### Calculated maximum gap near the Fermi level and substitution energy for hafnium-doped crystals

We calculate the maximum gap near the Fermi level and substitution energy of 10 hafnium-doped crystals with PBE, running VASP 6.6.1, and collect the results in this table.

| crystal | crystal structure | defect | max. gap near the Fermi level (eV) | substitution energy (eV) |
|---|---|---|---|---|
| LaYAl2O6 | R32 | Hf-doped, cell of 40 atoms | 4.580 | 3.989 |
| LuYO3 | P3m1 | Hf-doped, cell of 30 atoms | 4.067 | 2.204 |
| VGaC2 | R3m | Hf-doped, cell of 28 atoms | 0.620 | -0.033 |
| Zr2SeO3 | Pmm2 | Hf-doped, cell of 24 atoms | 1.375 | -0.261 |
| ZrO2 | P4_2/nmc | Hf-doped, cell of 24 atoms | 4.066 | -0.267 |
| K2NbSbO6 | Fm-3m | Hf-doped, cell of 40 atoms | 1.898 | -0.432 |
| MgAlGaO4 | R3m | Hf-doped, cell of 28 atoms | 1.509 | -1.600 |
| Bi2Sb2Te3S3 | – | Hf-doped, sheet, cell of 20 atoms | 0.791 | -2.405 |
| Si3GeO8 | P2/m | Hf-doped, cell of 48 atoms | 3.490 | -4.017 |
| LiBiF6 | R-3 | Hf-doped, cell of 32 atoms | 4.846 | -6.875 |

The maximum gap near the Fermi level varies without any clear dependence on the substitution energy. The defects are neutral, and their energies refer to atoms exchanged with the pure elements.